### Calculated elastic constant C11, maximum zone-centre phonon frequency without LO shift, net spin moment per atom and density for crystals of two elements

The values in the following table are the elastic constant C11, maximum zone-centre phonon frequency without LO shift, net spin moment per atom and density of 7 crystals of two elements. I obtained them from PBE calculations carried out in VASP 6.6.1.

| crystal | structure | C11 (GPa) | max. phonon at Γ, no LO shift (cm⁻¹) | net moment per atom (μB) | density (g/cm³) |
|---|---|---|---|---|---|
| Co2Ir | CdI2 type | 472.11 | 280.70 | 1.197 | 13.80 |
| MnRu | CsCl type | 293.69 | 220.00 | 1.545 | 9.68 |
| Ni2Pd | I4/mmm | 276.29 | 241.13 | 0.536 | 9.93 |
| TiCo | CsCl type | 253.42 | 228.83 | 0.423 | 6.69 |
| NdS | rock salt | 168.32 | 241.61 | 1.827 | 6.06 |
| Cu2Ru | antifluorite | 125.54 | 214.28 | 0.601 | 7.99 |
| FePt | CsCl type | 114.22 | 158.58 | 1.722 | 14.59 |

No crystal here exceeds the elastic constant C11 of Co2Ir, which is 472.11 GPa, and none falls below that of FePt, which is 114.22 GPa. I see a general tendency for the maximum zone-centre phonon frequency without LO shift to be higher in crystals whose elastic constant C11 is higher. MnRu has a higher elastic constant C11 than NdS (293.69 GPa against 168.32 GPa), yet its maximum zone-centre phonon frequency without LO shift is lower: 220.00 cm⁻¹ against 241.61 cm⁻¹.